**Computed density and volume per atom of selected crystals of three elements**

Listed here are 14 crystals of three elements with their density and volume per atom. The values were calculated with PET-OMat-S+D3(BJ), using UPET 0.3.1. The column of mean atomic mass is fixed by the formula of each crystal and is not a computed result.

\begin{tabular}{lrrr}
\hline
crystal & mean atomic mass (u) & density (g/cm³) & volume per atom (Å³) \\
\hline
AgAuI2 (P3m1) & 140 & 7.63 & 30.4 \\
HfSeS (P2/m) & 97 & 6.97 & 23.0 \\
NbGaC2 (P6\_3mc) & 47 & 5.74 & 13.5 \\
CaMg2Bi2 (P-3m1) & 101 & 5.74 & 29.3 \\
CdPSe3 (R-3) & 76 & 5.19 & 24.3 \\
WMoS4 (Pmmn) & 68 & 6.43 & 17.6 \\
Al3GaO6 (R3) & 25 & 4.60 & 8.9 \\
ZnBeSe2 (P3m1) & 58 & 4.91 & 19.6 \\
LaOF (P4/nmm) & 58 & 6.06 & 15.9 \\
La2SeO2 (P-3m1) & 78 & 6.34 & 20.4 \\
AlCuCl4 (P2/m) & 39 & 3.13 & 20.5 \\
Sc5Ga2N7 (R-3m) & 33 & 5.10 & 10.7 \\
Ga3SbAs2 (Imm2) & 80 & 5.37 & 24.8 \\
LaYO3 (P-6m2) & 55 & 4.46 & 20.5 \\
\hline
\end{tabular}

A larger volume per atom generally goes with a higher mean atomic mass in this table, with some exceptions. One exception is AlCuCl4: its volume per atom of 20.5 Å³ is larger than the 17.6 Å³ of WMoS4, but its mean atomic mass, 39 u, is lower than that of WMoS4, 68 u. The volume per atom ranges from 8.9 Å³ for Al3GaO6 to 30.4 Å³ for AgAuI2.